We report calculated volume per atom and formation energy for 11 crystals of four elements. Calculations used PBEsol in GPAW 26.7.0. The mean atomic mass is not a calculated quantity. It follows directly from the chemical formula.

| crystal | volume per atom (Å³) | formation energy (eV/atom) | mean atomic mass (u) |
|---|---|---|---|
| InCu2AuSn2 (I4mm) | 19.1 | -0.04 | 113 |
| NaIn2AgS4 (C2/m) | 20.1 | -0.63 | 61 |
| Nb2NiIrSi2 (R-3m) | 16.3 | -0.20 | 82 |
| Si3Ge2SnC2 (Cmm2) | 16.2 | 0.35 | 47 |
| SrAl2PbO6 (I-42m) | 10.6 | -2.36 | 44 |
| Lu2GaInO6 (P-6m2) | 12.9 | -2.65 | 63 |
| Ti2Nb3WN6 (P3m1) | 10.0 | -1.25 | 54 |
| AlGa2InSb4 (P222_1) | 23.7 | 0.01 | 96 |
| TaNbWSi6 (Fmm2) | 14.1 | -0.51 | 70 |
| Al2InBi2As (Cm) | 30.3 | -0.04 | 110 |
| AlGaSb4As6 (P3m1) | 29.3 | 0.06 | 86 |

The largest volume per atom is found for Al2InBi2As, the smallest volume per atom for Ti2Nb3WN6. In most cases the mean atomic mass is higher where the volume per atom is larger. For AlGaSb4As6 and InCu2AuSn2 the trend does not hold: AlGaSb4As6 has the larger volume per atom (29.3 Å³, 19.1 Å³ for InCu2AuSn2), and its mean atomic mass of 86 u is lower than the 113 u of InCu2AuSn2. Crystals that contain aluminium (4 in total) show a mean volume per atom of 23.5 Å³, compared with 15.5 Å³ for the others. Despite similar volume per atom (16.3 Å³ for Nb2NiIrSi2, 16.2 Å³ for Si3Ge2SnC2), the mean atomic mass differs markedly: 82 u against 47 u.